Table of volume per atom and density for crystals of two elements

For 11 crystals of two elements, we worked out the volume per atom and density. The method was PW91, and the program was Quantum ESPRESSO. The table shows the values. Unlike the other columns, the mean atomic mass is not calculated. It is taken from the formula.

```
crystal   structure  mean atomic mass (u)  volume per atom (Å³)  density (g/cm³)
HfC          P6_3mc                    95                  14.9             10.6
ScRu      CsCl type                    73                  16.5              7.3
La3Sn    Cu3Au type                   134                  32.1              6.9
InN        wurtzite                    64                  16.1              6.7
ZrC       rock salt                    52                  13.0              6.6
GeO2       P4_2/mnm                    35                   9.7              5.9
VSi2         I4/mmm                    36                  12.9              4.6
SiO2       fluorite                    20                   8.0              4.2
TiAl         P4/mmm                    37                  16.2              3.8
SiC          P6_3mc                    20                  10.5              3.2
SiO2         P6_222                    20                  14.0              2.4
```

The density is highest for HfC, at 10.6 g/cm³. It is lowest for SiO2 (P6_222), at 2.4 g/cm³. Crystals with a higher density mostly have a higher mean atomic mass as well. This is a trend, not a strict rule.

GeO2 and TiAl go against this trend. The density of GeO2 is higher (5.9 g/cm³ against 3.8 g/cm³). But its mean atomic mass is lower (35 u against 37 u). The volume per atom is 16.2 Å³ for TiAl. For GeO2 it is 9.7 Å³. This larger volume makes TiAl less dense, although its atoms are heavier. Taking only the 4 crystals that contain silicon, the mean density is 3.6 g/cm³. Taking all the others, it is 6.8 g/cm³.